Crystals that contain zinc: density, bulk modulus and Young's modulus

The table lists density, bulk modulus and Young's modulus for 12 crystals that contain zinc, all calculated with r2SCAN in the unnamed plane-wave code.

| crystal | density (g/cm³) | bulk modulus (GPa) | Young's modulus (GPa) |
|---|---|---|---|
| ZnCr2O4 (I4_1/amd) | 5.389 | 200.2 | 206.12 |
| MgHf2ZnO6 (R3) | 7.836 | 166.5 | 174.66 |
| Mg2ZnCdO4 (P4/mmm) | 5.673 | 165.0 | 219.32 |
| ZnCdPbO4 (Pmma) | 7.864 | 138.2 | 119.48 |
| ZnAl2SiAs4 (I-42m) | 4.184 | 76.3 | 115.70 |
| LiZnP (half-Heusler) | 3.695 | 70.0 | 134.97 |
| MgZnS2 (P3m1) | 3.022 | 67.6 | 68.61 |
| NaScZn4As4 (P2/m) | 5.357 | 67.0 | 102.71 |
| Li2Zn2AsP (P-4m2) | 4.253 | 65.3 | 122.84 |
| Zn3HgSe4 (Cm) | 6.081 | 60.1 | 62.71 |
| ZnTe (P6_222) | 6.183 | 54.3 | 76.67 |
| Mg3ZnSe4 (P-43m) | 3.713 | 53.0 | 52.71 |

Crystals with a higher bulk modulus tend to have a higher Young's modulus as well, though not in every case. Compared with LiZnP, ZnCdPbO4 has a higher bulk modulus, 138.2 GPa against 70.0 GPa, and nevertheless a lower Young's modulus, 119.48 GPa against 134.97 GPa. Among the 4 crystals that contain oxygen, the mean Young's modulus comes to 179.90 GPa, while the others have a mean of 92.11 GPa. Mg2ZnCdO4 has the highest Young's modulus of the set, 219.32 GPa, while the lowest Young's modulus is that of Mg3ZnSe4, 52.71 GPa.